The table below lists the formation energy, mean nearest-neighbour distance and density of states near the Fermi level of 19 crystals that contain zirconium, all calculated with PBE+D3(BJ) in the unnamed plane-wave code.

```
crystal	structure	formation energy (eV/atom)	mean nearest-neighbour distance (Å)	DOS within 0.2 eV of the Fermi level (states/eV per atom)
ZrHfTiN3	P3m1	-1.828	2.196	0.34
ZrHfNbN3	P3m1	-1.604	2.226	0.36
YZrCl2	R3m	-1.438	2.687	0.92
Zr3TeSe4S	P3m1	-1.321	2.676	0.17
ZrVS4	P2/m	-1.251	2.414	0.51
ZrTiSe4	P2/m	-1.215	2.585	0.21
ZrHfTaSe6	Cm	-1.137	2.627	0.32
ZrTaTeS3	P3m1	-1.113	2.570	0.81
ZrTiTe2N	R3m	-1.093	2.474	0.40
ZrSe3	P2_1/m	-1.086	2.563	0.10
ZrHf2Te3Se3	P3m1	-1.081	2.740	0.24
ZrHfTe2Se2	P2/m	-1.078	2.741	0.21
Zr3Te5S	P3m1	-1.012	2.814	0.31
ZrTiTe2Se2	Pm	-1.004	2.650	0.32
ZrTiSnSe6	Cm	-0.896	2.612	0.22
Zr2AlPd3Cl2	I-4m2	-0.886	2.588	0.52
ZrSnSe4	P2/m	-0.797	2.697	0.24
ZrSnSe4	C2/m	-0.795	2.700	0.25
BaZrTe6	Amm2	-0.713	3.085	0.39
```

If one sorts the table by density of states near the Fermi level, the mean nearest-neighbour distance shows no clear pattern along the list. Taking the 10 crystals that contain selenium on their own, we find a mean density of states near the Fermi level of 0.23 states/eV per atom. For the remaining crystals the mean is 0.51 states/eV per atom. The density of states near the Fermi level spans a range from 0.10 states/eV per atom for ZrSe3 up to 0.92 states/eV per atom for YZrCl2.